## Poisson's ratio and mean nearest-neighbour distance of crystals that contain cadmium

Here we have 12 crystals that contain cadmium, and for each one the Poisson's ratio and mean nearest-neighbour distance were calculated with SevenNet-l3i5+D3(BJ), using SevenNet 0.13.0.

\begin{tabular}{lrrr}
\hline
crystal & structure & Poisson's ratio & mean nearest-neighbour distance (Å) \\
\hline
Cd4SiSnO8 & P2/m & 0.3603 & 2.05 \\
MgCd2HgS4 & Cm & 0.3875 & 2.49 \\
Mg3Cd3Se2S4 & Cm & 0.2956 & 2.63 \\
LiCd5O3F5 & R3m & 0.3730 & 2.15 \\
MgCdH4O4 & C2/m & 0.2676 & 1.22 \\
ZnCdSe2 & R3m & 0.3761 & 2.51 \\
HgCdSe2 & P6\_3mc & 0.3937 & 2.66 \\
ZnCdSe2 & P-4m2 & 0.3779 & 2.51 \\
CdTe & wurtzite & 0.3836 & 2.83 \\
Mg3Zn2CdSe3S3 & P31m & 0.3712 & 2.42 \\
Mg2CdO3 & P2\_1/m & 0.2812 & 2.13 \\
CdSe & wurtzite & 0.3893 & 2.65 \\
\hline
\end{tabular}

If you run down the column, CdTe has the largest mean nearest-neighbour distance at 2.83 Å, and MgCdH4O4 has the smallest at 1.22 Å. The Poisson's ratio and the mean nearest-neighbour distance go the same way on the whole, in that the higher the one, the larger the other, as a rule rather than without fail. Compare MgCd2HgS4 with Mg3Cd3Se2S4. The Poisson's ratio is higher for MgCd2HgS4 (0.3875 against 0.2956), but the mean nearest-neighbour distance of MgCd2HgS4 is smaller (2.49 Å against 2.63 Å).